Listed here are 8 point defects in crystals that contain zirconium together with their outward shift of the neighbours, maximum shift of a host atom and defect formation energy. The values come from LDA calculations run in GPAW.

```
crystal    crystal structure                                                                               defect  mean outward shift of neighbours (Å)  max. shift of a host atom (Å)  defect formation energy (eV)
Zr2Ge2SeS               P4mm                     Ge-on-Zr antisite (next to 4 Ge, 4 S and 1 Se), cell of 24 atoms                                 0.042                           0.07                           4.0
ZrSiS                 P4/nmm                                                          S vacancy, cell of 23 atoms                                 0.018                           0.05                           3.9
Zr3TiC4                Pm-3m                                                         Ti vacancy, cell of 31 atoms                                 0.178                           0.18                           8.6
ZrBeSi              P6_3/mmc                                                  Be-on-Si antisite, cell of 24 atoms                                −0.070                           0.07                           1.6
ZrS2                       –                                            S-on-Zr antisite, sheet, cell of 36 atoms                                −0.097                           0.19                           8.5
Zr3NbO8                 Pmm2                                           Zr vacancy (site 2 of 2), cell of 23 atoms                                 0.218                           1.12                           9.0
ZrHfO4                 P-4m2  O vacancy (site 2 of 2), −0.75% biaxial strain in the (001) plane, cell of 23 atoms                                −0.041                           0.08                           6.6
ZrNbO4                 P-4m2                                                  Nb-on-Zr antisite, cell of 24 atoms                                −0.033                           0.12                           3.2
```

The largest maximum shift of a host atom in the table belongs to the Zr vacancy in Zr3NbO8, at 1.12 Å, and the smallest to the S vacancy in ZrSiS, at 0.05 Å. As a rule, the maximum shift of a host atom is larger where the defect formation energy is higher, though the trend is not strict. For the Ge-on-Zr antisite in Zr2Ge2SeS and the Nb-on-Zr antisite in ZrNbO4, the relation is reversed. The defect formation energy of the Ge-on-Zr antisite in Zr2Ge2SeS is higher (4.0 eV against 3.2 eV), but its maximum shift of a host atom is smaller (0.07 Å against 0.12 Å). Taking only the 3 crystals that contain oxygen, the maximum shift of a host atom averages 0.44 Å. The remaining crystals average 0.11 Å. The defects are neutral, and their energies are for atoms exchanged with the pure elements.